# Lattice parameter a, density, maximum zone-centre phonon frequency without LO shift and minimum optical phonon frequency computed for a set of crystals with the fluorite structure

We ran PET-OMat-S calculations in UPET 0.3.1 on 14 crystals with the fluorite structure and collected their lattice parameter a, density, maximum zone-centre phonon frequency without LO shift and minimum optical phonon frequency in the table below.

| crystal | a (Å) | density (g/cm³) | max. phonon at Γ, no LO shift (cm⁻¹) | min. optical phonon at Γ (cm⁻¹) |
|---|---|---|---|---|
| TiAl2 | 6.20 | 2.8 | 324.50 | 239 |
| CaF2 | 5.52 | 3.1 | 306.12 | 235 |
| TiSi2 | 5.94 | 3.3 | 308.01 | 236 |
| BaH2 | 6.35 | 3.6 | 736.22 | 511 |
| CrSi2 | 5.63 | 4.0 | 308.96 | 252 |
| TiF2 | 5.19 | 4.1 | 326.23 | 283 |
| CoSi2 | 5.36 | 5.0 | 341.89 | 318 |
| LaH2 | 5.65 | 5.2 | 953.05 | 796 |
| AlMo2 | 5.96 | 6.9 | 381.58 | -89 |
| CeO2 | 5.46 | 7.0 | 416.01 | 262 |
| SnO2 | 5.15 | 7.3 | 504.08 | 284 |
| CoMo2 | 5.73 | 8.8 | 176.94 | 154 |
| PtSn2 | 6.55 | 10.2 | 128.91 | 114 |
| CoW2 | 5.76 | 14.8 | 176.89 | 134 |

Crystals with a higher maximum zone-centre phonon frequency without LO shift tend to have a higher minimum optical phonon frequency as well, though this is a tendency and not a strict rule. Take AlMo2 (maximum zone-centre phonon frequency without LO shift 381.58 cm⁻¹, minimum optical phonon frequency -89 cm⁻¹) and TiSi2 (maximum zone-centre phonon frequency without LO shift 308.01 cm⁻¹, minimum optical phonon frequency 236 cm⁻¹). The first has the higher maximum zone-centre phonon frequency without LO shift, but its minimum optical phonon frequency is lower, which goes against the trend. The minimum optical phonon frequency ranges from -89 cm⁻¹ for AlMo2 up to 796 cm⁻¹ for LaH2. The table lists imaginary phonon frequencies as negative values. Where one occurs, the structure cannot be taken as stable in the form given.